Using VASP at the PBEsol level, we obtain the Young's modulus, effective electron mass and refractive index of 11 crystals of space group R3m, listed in the table.

<table>
<tr><th>crystal</th><th>Young's modulus (GPa)</th><th>electron mass (mₑ)</th><th>long-wavelength refractive index</th></tr>
<tr><td>AlCdPS</td><td>80.76</td><td>0.17</td><td>2.69</td></tr>
<tr><td>BeCdSeS</td><td>72.34</td><td>0.18</td><td>2.52</td></tr>
<tr><td>Mg2SeS</td><td>44.98</td><td>0.22</td><td>2.11</td></tr>
<tr><td>MgZnO2</td><td>115.88</td><td>0.24</td><td>1.98</td></tr>
<tr><td>CaZnO2</td><td>45.64</td><td>0.26</td><td>2.05</td></tr>
<tr><td>NaAgBrCl</td><td>26.95</td><td>0.29</td><td>1.97</td></tr>
<tr><td>Al5As4P</td><td>103.12</td><td>0.31</td><td>3.05</td></tr>
<tr><td>B12AsP</td><td>414.27</td><td>0.36</td><td>2.77</td></tr>
<tr><td>HfTiPb2O6</td><td>119.88</td><td>1.14</td><td>2.63</td></tr>
<tr><td>NbCu3SeS3</td><td>68.26</td><td>1.16</td><td>2.65</td></tr>
<tr><td>TlNO3</td><td>13.89</td><td>1.68</td><td>1.81</td></tr>
</table>

- The Young's modulus and the refractive index tend to move together: where the Young's modulus is higher, the refractive index is usually higher too.
- MgZnO2 departs from this tendency. Its Young's modulus is higher than that of NbCu3SeS3 (115.88 GPa against 68.26 GPa), but its refractive index is lower (1.98 against 2.65).
- HfTiPb2O6 and AlCdPS contradict the tendency too. The Young's modulus is 119.88 GPa for HfTiPb2O6 and 80.76 GPa for AlCdPS, so HfTiPb2O6 has the higher Young's modulus, yet the refractive index of HfTiPb2O6, at 2.63, is lower than the value of 2.69 for AlCdPS.
- B12AsP gives the highest Young's modulus, 414.27 GPa. At the other end, TlNO3 gives 13.89 GPa.
- The 3 crystals that contain phosphorus have a mean Young's modulus of 199.38 GPa, and the others have one of 63.48 GPa.

We do not establish here that all of these crystals can be made. Some of them exist only on paper.